For 9 point defects in crystals that contain silicon we calculated the maximum gap near the Fermi level and maximum atomic spin moment with PBEsol, using VASP 6.6.1, and the results are collected in the table below.

| crystal | crystal structure | defect | max. gap near the Fermi level (eV) | max. spin moment of an atom (μB) |
|---|---|---|---|---|
| Cs2SiAs2 | Ibam | 12.5% Sn | 0.602 | 0.238 |
| BaSi6N8 | Imm2 | 6.25% C | 1.942 | 0.330 |
| Si2CO6 | C2 | Si vacancy, cell of 35 atoms | 4.879 | 0.743 |
| Si3GeO8 | P-4 | Ga-doped, cell of 24 atoms | 4.240 | 0.366 |
| TiSi5N8 | Pm | S-doped, cell of 28 atoms | 2.078 | 0.531 |
| ZnSi2SnO7 | C2 | Sb-doped, cell of 33 atoms | 1.903 | 0.210 |
| SiGeN2O | Cm | N vacancy (next to 2 Ge and 1 Si), cell of 29 atoms | 1.351 | 0.185 |
| Y2Si2O7 | P2_1/m | B-doped, cell of 44 atoms | 4.749 | 0.367 |
| LiInSi2O6 | C2/c | Ga-doped, cell of 40 atoms | 3.518 | 0.313 |

Across the table, the maximum gap near the Fermi level ranges from 0.602 eV for Cs2SiAs2 with 12.5% Sn to 4.879 eV for the Si vacancy in Si2CO6. The maximum atomic spin moment and the maximum gap near the Fermi level broadly rise together: a larger maximum atomic spin moment usually comes with a larger maximum gap near the Fermi level. S-doped TiSi5N8 and Ga-doped Si3GeO8 go against this tendency: with a maximum atomic spin moment of 0.531 μB, S-doped TiSi5N8 exceeds Ga-doped Si3GeO8 (0.366 μB) in this respect, yet its maximum gap near the Fermi level, 2.078 eV, is smaller than that of Ga-doped Si3GeO8, 4.240 eV.